We calculate the change in volume per atom, distance to the site's neighbours and maximum gap near the Fermi level of 8 magnesium-doped crystals with PBEsol, using Quantum ESPRESSO, and collect the values in the table below.

| crystal | crystal structure | defect | change in volume (%) | mean distance to neighbours (Å) | max. gap near the Fermi level (eV) |
|---|---|---|---|---|---|
| InF3 | R-3c | Mg-doped, −1.5% biaxial strain in the (0001) plane, cell of 32 atoms | -0.361 | 1.99 | 4.3 |
| CsCdF3 | cubic perovskite | Mg-doped, cell of 35 atoms | -3.191 | 2.05 | 3.5 |
| LiNbO2 | P6_3/mmc | Mg-doped, cell of 32 atoms | 0.661 | 2.07 | 1.7 |
| Ga3InO6 | R3 | Mg-doped, cell of 40 atoms | 0.687 | 2.09 | 2.3 |
| LiNbO3 | R-3 | Mg-doped, cell of 40 atoms | -0.395 | 2.12 | 3.8 |
| ZnCd2Te2Se | Imm2 | Mg-doped, cell of 30 atoms | 1.052 | 2.70 | 0.6 |
| SrTiO3 | cubic perovskite | Mg-doped, cell of 40 atoms | -0.833 | 2.71 | 1.9 |
| Na3Sb | P6_3/mmc | Mg-doped, cell of 24 atoms | -0.421 | 3.33 | 0.3 |

- The table shows a tendency for the maximum gap near the Fermi level to decrease as the distance to the site's neighbours increases.
- The tendency does not hold between Mg-doped LiNbO3 and Mg-doped LiNbO2: the distance to the site's neighbours is 2.12 Å for Mg-doped LiNbO3 and 2.07 Å for Mg-doped LiNbO2, but the maximum gap near the Fermi level is 3.8 eV for Mg-doped LiNbO3 and 1.7 eV for Mg-doped LiNbO2, so Mg-doped LiNbO3 has the larger maximum gap near the Fermi level.
- A close match in distance to the site's neighbours (2.05 Å for Mg-doped CsCdF3, 2.07 Å for Mg-doped LiNbO2) comes with a clear difference in maximum gap near the Fermi level (3.5 eV for Mg-doped CsCdF3, 1.7 eV for Mg-doped LiNbO2).